### Minimum optical phonon frequency and maximum zone-centre phonon frequency without LO shift of crystals of space group P4/mmm that contain cobalt

HSE06 calculations in the unnamed code gave the minimum optical phonon frequency and maximum zone-centre phonon frequency without LO shift listed here for 11 crystals of space group P4/mmm that contain cobalt. The mean atomic mass column is derived from the formula, not computed.

```
crystal   min. optical phonon at Γ (cm⁻¹)  max. phonon at Γ, no LO shift (cm⁻¹)  mean atomic mass (u)
CoAuSn4                                63                                   178                121.79
In4CoPd                                81                                   192                104.11
In2Co                                  78                                   229                 96.19
Nb3Co2Cu                               85                                   238                 76.69
Nb5Co4W                                33                                   253                 88.41
Ti3Co2Cu                               73                                   259                 54.17
NbCo2Rh                               161                                   280                 78.42
Al4CoNi3                              159                                   374                 42.87
AlGa4Co5                               86                                   393                 60.05
NbAl5Co4                              103                                   447                 46.35
Al4GaCo5                              105                                   450                 47.23
```

Crystals with a higher maximum zone-centre phonon frequency without LO shift mostly have a lower mean atomic mass. Al4GaCo5 and Al4CoNi3 are an exception. With 450 cm⁻¹ against 374 cm⁻¹, Al4GaCo5 has the higher maximum zone-centre phonon frequency without LO shift, yet its mean atomic mass of 47.23 u is higher than the 42.87 u of Al4CoNi3. Mean maximum zone-centre phonon frequency without LO shift: 416 cm⁻¹ for the 4 crystals that contain aluminium, 233 cm⁻¹ for the others. Of all entries, Al4GaCo5 has the highest maximum zone-centre phonon frequency without LO shift (450 cm⁻¹) and CoAuSn4 the lowest maximum zone-centre phonon frequency without LO shift (178 cm⁻¹).